Lattice parameter a and elastic constant C13 of crystals of space group P-4m2 that contain germanium

Listed here are 8 crystals of space group P-4m2 that contain germanium together with their lattice parameter a and elastic constant C13, each value having been calculated at the PBEsol level in VASP.

| crystal | a (Å) | C13 (GPa) |
|---|---|---|
| SiGe2Pb | 4.1458 | 41 |
| Si2GeC | 3.4125 | 93 |
| SiGe2C | 3.5567 | 70 |
| SiGe2Sn | 4.1046 | 43 |
| Ge3Pb | 4.2153 | 39 |
| GePb2C | 4.0128 | 50 |
| SiGeSn6 | 4.4453 | 36 |
| Si5Ge3 | 3.8985 | 55 |

The elastic constant C13 ranges from 36 GPa for SiGeSn6 to 93 GPa for Si2GeC. The ranking by lattice parameter a is the exact reverse of the ranking by elastic constant C13. Splitting the table into the 3 crystals that contain carbon and the remainder gives mean elastic constants C13 of 71 GPa and 43 GPa, respectively.